## Crystals that contain fluorine: net spin moment per atom, density of states near the Fermi level and degree of spin polarisation near the Fermi level

The 15 crystals that contain fluorine in the table are listed with their net spin moment per atom, density of states near the Fermi level and degree of spin polarisation near the Fermi level. These were obtained from calculations with PBEsol in Quantum ESPRESSO.

```
crystal                    net moment per atom (μB)  DOS within 0.2 eV of the Fermi level (states/eV per atom)  degree of spin polarisation (%)
InRuF4 (P-43m)                                0.580                                                      0.980                             84.5
Cs2CoAgF6 (Fm-3m)                             0.380                                                      0.923                             74.8
Mg2FeF6 (Fm-3m)                               0.491                                                      0.845                             93.3
Cs2NaCoF6 (Fm-3m)                             0.400                                                      0.756                            100.0
TiOF (R-3m)                                   0.333                                                      0.711                             97.4
Mn2PF (R-3m)                                  1.789                                                      0.666                             28.8
CrNiF4 (Cmmm)                                 0.848                                                      0.652                             50.5
Fe2NF (R-3m)                                  0.740                                                      0.647                             48.8
CuSnF6 (R-3)                                  0.125                                                      0.521                            100.0
CaNiF3 (cubic perovskite)                     0.244                                                      0.383                             80.6
Cs2MnTlF6 (Fm-3m)                             0.400                                                      0.346                            100.0
CsMoF3 (cubic perovskite)                     0.772                                                      0.294                              0.5
CrSnF6 (R-3)                                  0.467                                                      0.246                              7.9
Rb2MnAgF6 (Fm-3m)                             0.400                                                      0.214                            100.0
K2MnAuF6 (Fm-3m)                              0.400                                                      0.139                            100.0
```

The highest density of states near the Fermi level belongs to InRuF4 (0.980 states/eV per atom), the lowest density of states near the Fermi level to K2MnAuF6 (0.139 states/eV per atom). Between the density of states near the Fermi level and the net spin moment per atom there is no clear relation in this data. For the 4 crystals that contain manganese, the density of states near the Fermi level averages 0.341 states/eV per atom, compared with 0.633 states/eV per atom for all others.